Films with (11-20) faces that contain titanium: mean nearest-neighbour distance and surface energy

What follows is a table of mean nearest-neighbour distance and surface energy for 6 films with (11-20) faces that contain titanium, computed with MACE-MPA-0 in MACE.

```
crystal          crystal structure    film  mean nearest-neighbour distance (Å)  surface energy (J/m²)
MgTiO3(11-20)                  R-3  10.1 Å                                 1.90                    1.2
LaTiTaO6(11-20)               P312   7.9 Å                                 1.96                    1.1
TiAlN2(11-20)                 R-3m   5.8 Å                                 1.96                    2.2
Ti2CO(11-20)                  R-3m   9.0 Å                                 2.07                    2.7
Ti(11-20)                      hcp   5.8 Å                                 2.70                    1.8
TiW2(11-20)              CdI2 type   6.7 Å                                 2.72                    2.8
```

By and large, the surface energy is higher for crystals whose mean nearest-neighbour distance is larger. Not every crystal follows the trend. For LaTiTaO6(11-20) the mean nearest-neighbour distance is 1.96 Å, larger than the 1.90 Å of MgTiO3(11-20), and still its surface energy (1.1 J/m²) is lower than that of MgTiO3(11-20) (1.2 J/m²). Between Ti(11-20) and TiW2(11-20) there is little difference in mean nearest-neighbour distance (2.70 Å vs. 2.72 Å), but a clear one in surface energy (1.8 J/m² vs. 2.8 J/m²).